## Change in volume per atom and distance to the site's neighbours in point defects in crystals that contain zinc

The table lists the change in volume per atom and distance to the site's neighbours of 10 point defects in crystals that contain zinc, calculated with rigid-ion Morse in LAMMPS 22 Jul 2025.

```
crystal     crystal structure                                                              defect  change in volume (%)  mean distance to neighbours (Å)
Mg3ZnSn2O8               R-3m                                          Ge-doped, cell of 28 atoms                -2.409                           1.7339
ZnAl2O4                spinel                                          Co-doped, cell of 28 atoms                 0.119                           1.9364
ZnO                  wurtzite                                          Co-doped, cell of 48 atoms                 0.120                           1.9812
Zn3CoO4                    Pm                                          Mg-doped, cell of 32 atoms                 0.229                           1.9862
MgZnSi2O6                  R3                                          Ge-doped, cell of 40 atoms                 0.921                           1.8727
ZnSi2SnO7                  C2                                          Ge-doped, cell of 33 atoms                 0.941                           1.7202
MgZn4O5                   R3m                                          Mn-doped, cell of 30 atoms                 1.150                           2.0626
Mg2Zn3O5                 Imm2                                          Mn-doped, cell of 30 atoms                 1.161                           2.0629
MgZnO2                   P3m1  Mn-doped, +3% biaxial strain in the (0001) plane, cell of 36 atoms                 1.859                           2.0866
ZnSiO3                    R-3                                                            7.14% Sn                 1.901                           1.9924
```

Of the crystals listed, Mn-doped MgZnO2 has the largest distance to the site's neighbours (2.0866 Å) and Ge-doped ZnSi2SnO7 the smallest (1.7202 Å). The table shows a tendency for the change in volume per atom to rise with the distance to the site's neighbours. Contrary to this tendency, the change in volume per atom of Co-doped ZnAl2O4 (0.119 %) is smaller than that of Ge-doped ZnSi2SnO7 (0.941 %), even though the distance to the site's neighbours of Co-doped ZnAl2O4 (1.9364 Å) is larger than that of Ge-doped ZnSi2SnO7 (1.7202 Å). The 3 crystals that contain silicon have a mean distance to the site's neighbours of 1.8618 Å, the others a mean of 1.9785 Å.